The table lists the minimum direct gaps of 13 crystals of space group P3m1, calculated with LDA in CP2K 2026.2. The structures used here are those relaxed with PBE. Unlike the other columns, the mean atomic mass is fixed by the chemical formula.

<table>
<tr><th>crystal</th><th>minimum direct gap (eV)</th><th>mean atomic mass (u)</th></tr>
<tr><td>AlGaBN3</td><td>3.243</td><td>25</td></tr>
<tr><td>Sc2CS</td><td>1.271</td><td>33</td></tr>
<tr><td>ScAlGa4N6</td><td>2.154</td><td>36</td></tr>
<tr><td>YAlGa4N6</td><td>1.730</td><td>40</td></tr>
<tr><td>Al2AsP</td><td>1.733</td><td>40</td></tr>
<tr><td>Si3PbC4</td><td>1.506</td><td>42</td></tr>
<tr><td>Ga3InN4</td><td>0.411</td><td>48</td></tr>
<tr><td>YScInN3</td><td>1.950</td><td>48</td></tr>
<tr><td>Y3GaN4</td><td>1.228</td><td>49</td></tr>
<tr><td>MgZnSeS</td><td>1.354</td><td>50</td></tr>
<tr><td>Mg2CdAsP</td><td>0.405</td><td>53</td></tr>
<tr><td>ZnCdSeS</td><td>0.312</td><td>72</td></tr>
<tr><td>K2Pb2SbP</td><td>0.275</td><td>108</td></tr>
</table>

In most cases, a crystal whose mean atomic mass is higher has a smaller minimum direct gap. Compare YScInN3 with Sc2CS: the mean atomic mass is 48 u and 33 u, so YScInN3 has the higher mean atomic mass. The minimum direct gap of YScInN3 (1.950 eV) is nevertheless larger than that of Sc2CS (1.271 eV). Mean minimum direct gap: 2.215 eV for the 4 crystals that contain aluminium, 0.968 eV for the rest.